Listed below are the ionisation energy, electron affinity and band gap of 10 films that contain gallium. The values were calculated with VASP at the r2SCAN level. All calculations were carried out on structures previously relaxed with PBE.

| crystal | crystal structure | film | ionisation energy (eV) | electron affinity (eV) | band gap (eV) |
|---|---|---|---|---|---|
| NbGaO4(100) | Cmmm | 13.1 Å | 7.6 | 6.2 | 1.42 |
| Al2GaP3(010) | Imm2 | 5.8 Å | 5.8 | 4.9 | 0.85 |
| Al2Ga2InAs5(11-20) | R3m | 6.2 Å | 5.4 | 4.8 | 0.63 |
| GaAlSb2(11-20) | P3m1 | 6.6 Å | 5.2 | 4.5 | 0.66 |
| GaIn2SbP2(11-20) | P3m1 | 6.4 Å | 5.2 | 4.5 | 0.72 |
| LiGaO2(110) | P4/mmm | 4.2 Å | 6.1 | 4.3 | 1.80 |
| GaN(110) | zinc blende | 9.7 Å | 6.0 | 4.2 | 1.80 |
| Ga2In3P5(100) | I-4m2 | 8.2 Å | 5.4 | 3.9 | 1.52 |
| GaIn4As3P2(100) | Imm2 | 4.2 Å | 5.4 | 3.8 | 1.58 |
| Li3Al2GaO6(10-10) | P31m | 9.3 Å | 6.2 | 3.6 | 2.58 |

Among the crystals listed, NbGaO4(100) exhibits the largest electron affinity, at 6.2 eV, while Li3Al2GaO6(10-10) exhibits the smallest, at 3.6 eV. A larger band gap is generally accompanied by a smaller electron affinity, although the trend is not strict. This tendency is not followed by NbGaO4(100) and GaAlSb2(11-20). Although the band gap of NbGaO4(100) is larger (1.42 eV against 0.66 eV), its electron affinity of 6.2 eV is larger than the 4.5 eV of GaAlSb2(11-20).